In this exercise we work with 9 crystals of space group C2/m, whose density and mean nearest-neighbour distance were computed at the rev-vdW-DF2 level in VASP. Mean atomic masses need no calculation of this kind, since they follow from the formula.

```
crystal   density (g/cm³)  mean atomic mass (u)  mean nearest-neighbour distance (Å)
MnSbTe3              6.38                 111.9                                2.727
SiPSe3               4.24                  59.2                                2.338
SiCl3                1.97                  33.6                                2.047
PdCl2                4.23                  59.1                                2.322
GeSn3Se8             5.77                  88.4                                2.671
ScMnSe3              4.81                  67.4                                2.497
GaSe                 4.96                  74.3                                2.485
Te                   6.57                 127.6                                3.180
Sb2AsO2              5.84                  70.1                                2.128
```

If the rows are compared pairwise, the one with the higher density usually also has the higher mean atomic mass. Compare Sb2AsO2 with GeSn3Se8. With 5.84 g/cm³ against 5.77 g/cm³, Sb2AsO2 has the higher density, and still its mean atomic mass is lower: 70.1 u against 88.4 u. Reading down the column, Te has the highest density, 6.57 g/cm³, and SiCl3 the lowest, 1.97 g/cm³.